For 9 crystals that contain tin we calculated the density and volume per atom with HSE06 in the unnamed plane-wave code, and the table collects those values. The mean atomic mass is set by the formula alone, and the calculations don't enter into it.

| crystal | structure | mean atomic mass (u) | density (g/cm³) | volume per atom (Å³) |
|---|---|---|---|---|
| Ge5Sn | Imm2 | 80.3 | 5.4 | 24.80 |
| ZnAg2SnS4 | I-42m | 66.0 | 4.7 | 23.23 |
| CuSn | NiAs type | 91.1 | 8.0 | 18.91 |
| InAg6Sn | P-6m2 | 110.1 | 9.7 | 18.90 |
| CoCuAuSn | Pmmm | 109.5 | 12.3 | 14.81 |
| V12AlSn3 | Fm-3 | 62.2 | 7.1 | 14.54 |
| ZrSn3O8 | Cm | 47.9 | 5.6 | 14.16 |
| SrSnO3 | R-3c | 50.9 | 6.4 | 13.20 |
| SnO2 | Pbcn | 50.2 | 7.1 | 11.80 |

The volume per atom spans from 11.80 Å³ for SnO2 up to 24.80 Å³ for Ge5Sn. If you sort by volume per atom, you'll see that the mean atomic mass mostly goes up along with it, so a larger volume per atom tends to come with a higher mean atomic mass. Against the trend, Ge5Sn has a larger volume per atom than InAg6Sn, 24.80 Å³ against 18.90 Å³, and a mean atomic mass that is lower, 80.3 u against 110.1 u. Another case of the same kind is ZnAg2SnS4 next to CoCuAuSn. Here ZnAg2SnS4 sits at 23.23 Å³ in volume per atom and CoCuAuSn at 14.81 Å³, so ZnAg2SnS4 is the one whose volume per atom is larger. Even so, ZnAg2SnS4 has a mean atomic mass of 66.0 u, which is lower than the 109.5 u of CoCuAuSn. Take the 3 crystals that contain oxygen. Their mean volume per atom is 13.05 Å³. For the remaining crystals it's 19.20 Å³. If you look at CoCuAuSn and V12AlSn3, the volume per atom is close, 14.81 Å³ versus 14.54 Å³, but the mean atomic mass is 109.5 u versus 62.2 u, which is a clear difference.